**Crystals of two elements: calculated elastic constant C12 and volume per atom**

We computed the elastic constant C12 and volume per atom of 16 crystals of two elements with AM05 in VASP. The values are listed below.

| crystal | C12 (GPa) | volume per atom (Å³) |
|---|---|---|
| AuPd (CsCl type) | 179 | 15.7 |
| FeCo (CsCl type) | 179 | 10.9 |
| CuPd (CsCl type) | 171 | 13.0 |
| NiAu3 (Cu3Au type) | 170 | 15.3 |
| PtAs (NiAs type) | 141 | 17.5 |
| NaPt2 (cubic Laves) | 101 | 17.4 |
| LaN (rock salt) | 84 | 18.1 |
| LaO (rock salt) | 68 | 16.5 |
| BSb (zinc blende) | 61 | 17.9 |
| SiGe (zinc blende) | 51 | 21.5 |
| BeSe (zinc blende) | 51 | 17.0 |
| Mg3Sc (Cu3Au type) | 43 | 22.6 |
| MgS (rock salt) | 41 | 17.4 |
| WSe3 (ReO3 type) | 31 | 29.2 |
| LaS (rock salt) | 25 | 24.5 |
| SnTe (rock salt) | 2 | 31.2 |

- The 3 crystals that belong to the CsCl type have a mean elastic constant C12 of 176 GPa, compared with 67 GPa for the remaining crystals.
- Looking down the table, one sees that the volume per atom mostly runs opposite to the elastic constant C12: crystals with a higher elastic constant C12 usually have a smaller volume per atom.
- LaN is an exception to this trend: its elastic constant C12 is higher than that of BeSe (84 GPa against 51 GPa), yet its volume per atom is larger (18.1 Å³ against 17.0 Å³).